Each row gives the calculated band gap, ionisation energy and electron affinity of one of 8 films with (100) faces (rev-vdW-DF2, VASP 6.6.1). The crystal structures were relaxed beforehand with PBE.

| crystal | crystal structure | film | band gap (eV) | ionisation energy (eV) | electron affinity (eV) |
|---|---|---|---|---|---|
| TiSnO4(100) | Cmmm | 10.0 Å | 0.926 | 7.7 | 6.777 |
| SnSiO4(100) | Pmn2_1 | 9.0 Å | 0.277 | 6.6 | 6.303 |
| TiO2(100) | C2/m | 17.6 Å | 2.680 | 7.7 | 5.011 |
| In2SbAs(100) | Pmn2_1 | 6.8 Å | 0.400 | 4.9 | 4.512 |
| NbCuO3(100) | C2/m | 10.2 Å | 1.389 | 5.8 | 4.386 |
| BaBrCl(100) | P4/nmm | 12.3 Å | 4.608 | 7.4 | 2.807 |
| ZrHfO4(100) | Pmmn | 7.2 Å | 3.540 | 6.2 | 2.677 |
| HfO2(100) | P4_2/nmc | 7.2 Å | 3.611 | 6.1 | 2.507 |

The electron affinity is largest for TiSnO4(100), at 6.777 eV, and smallest for HfO2(100), at 2.507 eV. Broadly, band gap and electron affinity run opposite, so a larger band gap usually means a smaller electron affinity. The trend fails for TiSnO4(100) against SnSiO4(100). With the larger band gap (0.926 eV against 0.277 eV), TiSnO4(100) has the larger electron affinity (6.777 eV against 6.303 eV).